This table reports the band gaps of 12 crystals of three elements, calculated with r2SCANh using VASP 6.6.1. The geometries used here come from an earlier relaxation with r2SCAN. Unlike the other columns, the mean atomic mass comes from the formula alone, not from the calculations.

```
crystal	structure	band gap (eV)	mean atomic mass (u)
GaAlAs2	I-42d	2.232	61.64
B4PN3	Pm	1.908	14.53
ScAlN2	P3m1	3.935	24.99
Nb2Pd3Se8	Pbam	1.149	87.45
TaNbP2	Cm	0.000	83.95
In3Sb2As	I-4m2	0.241	110.48
YNiSb	half-Heusler	0.691	89.79
HfTiO4	Pmmm	3.121	48.39
WSnO5	Pm	2.751	54.65
Hf3GeO8	Pmmm	3.076	61.34
In3AsP2	I-4m2	1.101	80.22
B2SbAs	R3m	1.297	54.58
```

Moving to entries with a larger band gap, one usually finds that the mean atomic mass is lower. An exception is Hf3GeO8: its band gap (3.076 eV) is larger than that of B4PN3 (1.908 eV), yet its mean atomic mass, 61.34 u, is higher than that of B4PN3 (14.53 u). Another exception concerns GaAlAs2 and B2SbAs: GaAlAs2 has the larger band gap of the two (2.232 eV versus 1.297 eV), yet its mean atomic mass (61.64 u) is higher than that of B2SbAs (54.58 u). Across the table, the band gap ranges from 0.000 eV for TaNbP2 to 3.935 eV for ScAlN2.